Here we give the minimum direct gap and electron affinity for 6 films with (11-20) faces. These are calculated values, obtained with HSE03 in the unnamed plane-wave code. The crystal structures used here had been relaxed beforehand with PBE.

```
crystal,crystal structure,film,minimum direct gap (eV),electron affinity (eV)
InBPN(11-20),P3m1,8.4 Å,0.924,4.153
GaInAs2(11-20),P3m1,10.5 Å,1.295,3.991
MgZn3O4(11-20),R-3m,6.1 Å,1.740,4.012
Ga5As2P3(11-20),R3m,7.9 Å,2.181,3.864
Mg3HgSeS3(11-20),P3m1,10.3 Å,2.563,3.819
ZnAlInO4(11-20),R3m,8.2 Å,2.934,3.958
```

InBPN(11-20) has the largest electron affinity in the set, at 4.153 eV, while the smallest electron affinity belongs to Mg3HgSeS3(11-20), at 3.819 eV. Crystals with a larger electron affinity tend to have a smaller minimum direct gap, though not without exceptions. MgZn3O4(11-20) goes against the trend when set beside GaInAs2(11-20). Its electron affinity is larger, 4.012 eV against 3.991 eV, while its minimum direct gap is larger, 1.740 eV against 1.295 eV. The 3 crystals that contain indium have a mean electron affinity of 4.034 eV, compared with 3.898 eV for the rest.